### Point defects in crystals that contain sulfur: calculated gap between filled and empty levels and change in volume per atom

For 11 point defects in crystals that contain sulfur, the table reports gap between filled and empty levels and change in volume per atom as obtained from calculations with r2SCAN. These calculations were carried out in the unnamed code.

| crystal | crystal structure | defect | gap between filled and empty levels (eV) | change in volume (%) |
|---|---|---|---|---|
| Zn4Cd2Te3S3 | Cm | Hg-doped, cell of 36 atoms | 0.948 | 0.074 |
| Sc2S3 | Fddd | As-doped, cell of 40 atoms | 0.000 | 0.506 |
| MgS | rock salt | Se-doped, cell of 54 atoms | 3.393 | 0.598 |
| BeS | zinc blende | Ge-doped, cell of 54 atoms | 0.000 | 0.968 |
| CuCSN | R3m | Al-doped, cell of 52 atoms | 0.526 | 1.183 |
| Zn5HgSeS5 | P3m1 | Cl-doped, cell of 48 atoms | 0.000 | 1.488 |
| Ga2TeS2 | I4_1md | Pb-doped, cell of 30 atoms | 0.364 | 3.340 |
| ThS2 | Pnma | I-doped, cell of 24 atoms | 0.000 | 3.359 |
| LaGaS2O | Pbcm | P-doped, cell of 40 atoms | 0.500 | 3.606 |
| AgCSN | Pnnm | Te-doped, cell of 32 atoms | 2.537 | 3.917 |
| ZnS | wurtzite | 25% Te | 0.767 | 10.821 |

The change in volume per atom and the gap between filled and empty levels do not appear to be related in any clear way in these data.